Calculated values for crystals of space group R-3m, volume per atom and density

Using PBEsol in Quantum ESPRESSO, we computed the volume per atom and density of 11 crystals of space group R-3m. The table summarizes what came out. Do not count the mean atomic mass among the computed results. It is fixed by the formula.

```
crystal	volume per atom (Å³)	mean atomic mass (u)	density (g/cm³)
Sn2TeSe	28.527	111.00	6.461
TiNbSe4	18.829	76.11	6.712
As	20.833	74.92	5.972
Al4NiIrRu2	12.828	70.12	9.077
NaTaN2	11.816	57.99	8.149
NaIF2	22.566	46.97	3.457
SiGe5N8	9.670	35.95	6.173
MgZn3O4	9.617	35.56	6.139
YSc4N5	11.747	33.88	4.789
Ti4C3	12.347	32.50	4.371
Zn2Al3GaO8	9.704	29.24	5.005
```

Sorting by mean atomic mass and by volume per atom gives broadly similar orders, since crystals with a higher mean atomic mass tend to have a larger volume per atom. A counterexample: SiGe5N8 (mean atomic mass 35.95 u, volume per atom 9.670 Å³) and Ti4C3 (mean atomic mass 32.50 u, volume per atom 12.347 Å³). The mean atomic mass of SiGe5N8 is higher, yet its volume per atom is smaller. The volume per atom spans a range from 9.617 Å³ for MgZn3O4 up to 28.527 Å³ for Sn2TeSe.